### Longitudinal speed of sound and maximum zone-centre phonon frequency without LO shift across crystals that contain oxygen

The table below lists longitudinal speed of sound and maximum zone-centre phonon frequency without LO shift for 13 crystals that contain oxygen. All values were calculated with AM05 in SIESTA 5.4.2.

```
crystal                    longitudinal speed of sound (km/s)  max. phonon at Γ, no LO shift (cm⁻¹)
Mg2SiSnO6 (Cm)                                            5.8                                 931.1
SiO2 (rutile)                                            11.5                                 927.5
K2TaSbO6 (Fm-3m)                                          7.3                                 855.5
TiSiO4 (Cmmm)                                            10.3                                 853.2
Na2NiO2 (I4/mmm)                                          4.2                                 833.2
Li2TaSbO6 (R-3)                                           6.6                                 822.5
Ba2TaAlO6 (Fm-3m)                                         6.5                                 775.7
TiSnO3 (P4mm)                                             4.7                                 767.7
Ba2NbAlO6 (Fm-3m)                                         7.1                                 758.2
Ga2CdO4 (I-4)                                             4.4                                 695.9
BaSr2Nb3O9 (P-3m1)                                        7.2                                 681.1
BaYO3 (Imma)                                              5.3                                 623.7
SrTiO3 (cubic perovskite)                                 8.2                                 529.4
```

The highest maximum zone-centre phonon frequency without LO shift belongs to Mg2SiSnO6, with 931.1 cm⁻¹. The lowest belongs to SrTiO3, with 529.4 cm⁻¹. Maximum zone-centre phonon frequency without LO shift and longitudinal speed of sound don't seem to be related here in any clear way.

The mean maximum zone-centre phonon frequency without LO shift is 903.9 cm⁻¹ for the 3 crystals that contain silicon. It is 734.3 cm⁻¹ for all others. The maximum zone-centre phonon frequency without LO shift hardly differs between K2TaSbO6 and TiSiO4 (855.5 cm⁻¹ and 853.2 cm⁻¹). The longitudinal speed of sound does: 7.3 km/s for K2TaSbO6, 10.3 km/s for TiSiO4.